Ionisation energy and minimum direct gap in films with (11-20) faces from calculations

This table lists the ionisation energy and minimum direct gap of 7 films with (11-20) faces. The values were calculated with HSE03 in the unnamed code. These calculations start from structures that had already been relaxed with PBEsol.

| crystal | crystal structure | film | ionisation energy (eV) | minimum direct gap (eV) |
|---|---|---|---|---|
| ZnCdO2(11-20) | P3m1 | 6.8 Å | 6.5 | 2.1 |
| AlGa4P5(11-20) | R3m | 7.7 Å | 5.8 | 2.2 |
| Li2NbBiO6(11-20) | R-3 | 7.8 Å | 8.0 | 2.2 |
| ScAlGaN3(11-20) | P3m1 | 4.8 Å | 5.0 | 2.3 |
| AlIn4As2P3(11-20) | R3m | 4.2 Å | 5.7 | 2.5 |
| ScInO3(11-20) | R3c | 10.8 Å | 7.4 | 3.3 |
| ScZnGaO4(11-20) | R3m | 8.2 Å | 6.7 | 4.0 |

Li2NbBiO6(11-20) has an ionisation energy of 8.0 eV. This is the highest ionisation energy in the table. ScAlGaN3(11-20) has the lowest ionisation energy, at 5.0 eV. In this table, the ionisation energy and the minimum direct gap are not clearly related. Of the crystals in the table, 4 contain oxygen. Their mean ionisation energy is 7.2 eV. The mean ionisation energy of all others is 5.5 eV.